For 11 crystals that contain chlorine I computed the minimum direct gaps using PBE as implemented in FLEUR MaX-R8.1. The values are collected below. The crystal structures were relaxed beforehand with PBEsol, not with the method used here. I did not calculate the mean atomic mass. It comes from the chemical formula alone.

```
crystal                     mean atomic mass (u)  minimum direct gap (eV)
CaCl2 (fluorite)                            37.0                     4.84
Ba2PCl (R-3m)                               85.3                     1.13
CsTlGe2Cl6 (P4/mmm)                         69.5                     0.60
CsCuICl (P4/mmm)                            89.7                     0.47
Mg2NCl (R-3m)                               24.5                     2.46
RbLiBrCl (R3m)                              51.9                     4.44
TlCl (rock salt)                           119.9                     2.21
CsGeCl3 (cubic perovskite)                  62.4                     0.65
CsSnBrCl2 (P4/mmm)                          80.5                     0.33
K2BrCl (P4/mmm)                             48.4                     4.53
Li2BrCl (Amm2)                              32.3                     4.77
```

On the whole, the mean atomic mass is lower where the minimum direct gap is larger. TlCl does not fit this: its minimum direct gap is larger than that of CsTlGe2Cl6 (2.21 eV against 0.60 eV), yet its mean atomic mass is higher (119.9 u against 69.5 u). For the 4 entries that contain caesium, the mean minimum direct gap comes to 0.51 eV, compared with 3.48 eV for all others. I cannot tell from these calculations whether every one of these crystals can be made. Some are known only on paper.